This section collects band gaps for 8 crystals of space group C2 that contain phosphorus. The values are results of LDA calculations carried out with GPAW. Before these calculations, all structures were relaxed with PBEsol. The mean atomic mass listed in the table is not a calculated result. It follows directly from the chemical formula.

| crystal | band gap (eV) | mean atomic mass (u) |
|---|---|---|
| Cd2Ge2BiAs2P | 0.000 | 94.98 |
| TaNbP2 | 0.000 | 83.95 |
| Cd2Ge2As3P | 0.000 | 78.23 |
| TaNb3P4 | 0.000 | 72.95 |
| AlGa2In3P6 | 1.097 | 58.06 |
| AuBiP2O7 | 3.148 | 52.72 |
| Al2GaIn2P5 | 1.556 | 50.82 |
| AuSbP2O7 | 1.865 | 44.79 |

There is a general tendency for the band gap to be smaller in crystals whose mean atomic mass is higher. Against this trend, AuBiP2O7 has a higher mean atomic mass than Al2GaIn2P5 (52.72 u versus 50.82 u), and still the band gap of AuBiP2O7 is larger: 3.148 eV against 1.556 eV.

The results here do not indicate whether every crystal listed can be made. Several may exist only on paper.